For 6 crystals of space group I-42d that contain sulfur, the lattice parameter a and c-axis lattice thermal conductivity at 300 K given below were calculated with PBEsol in the unnamed plane-wave code.

| crystal | a (Å) | c-axis lattice thermal conductivity at 300 K (W/(m K)) |
|---|---|---|
| Hg2SeS | 6.0058 | 1.05 |
| Mg2SeS | 5.7975 | 10.43 |
| MgZnS2 | 5.5200 | 13.27 |
| Zn2SeS | 5.4953 | 18.50 |
| ZnBeS2 | 5.1174 | 20.56 |
| Cd2SeS | 5.9538 | 9.75 |

ZnBeS2 has the highest c-axis lattice thermal conductivity at 300 K in the table, at 20.56 W/(m K), and Hg2SeS the lowest, at 1.05 W/(m K). Arranging the crystals by c-axis lattice thermal conductivity at 300 K reproduces their sequence by lattice parameter a backwards, in full.